We calculated the mean nearest-neighbour distance, density and density of states near the Fermi level of 6 crystals of space group P4/nmm at the PW91 level with SIESTA. The values are listed in the table below.

| crystal | mean nearest-neighbour distance (Å) | density (g/cm³) | DOS within 0.2 eV of the Fermi level (states/eV per atom) |
|---|---|---|---|
| TiCu | 2.60 | 6.459 | 0.62 |
| PdSiGe | 2.58 | 6.719 | 0.44 |
| TiAg | 2.85 | 7.442 | 0.47 |
| CaMnBi2 | 3.09 | 7.691 | 0.69 |
| PdMoGe | 2.62 | 9.323 | 0.66 |
| PdIrGe | 2.46 | 12.667 | 0.74 |

The density of states near the Fermi level and the density are positively correlated in this set, in that a higher density of states near the Fermi level usually goes together with a higher density. TiCu and PdSiGe depart from this trend: TiCu has the higher density of states near the Fermi level (0.62 states/eV per atom against 0.44 states/eV per atom), yet its density is lower (6.459 g/cm³ against 6.719 g/cm³). The 3 crystals that contain germanium have a mean density of 9.570 g/cm³, compared with 7.197 g/cm³ for the remainder.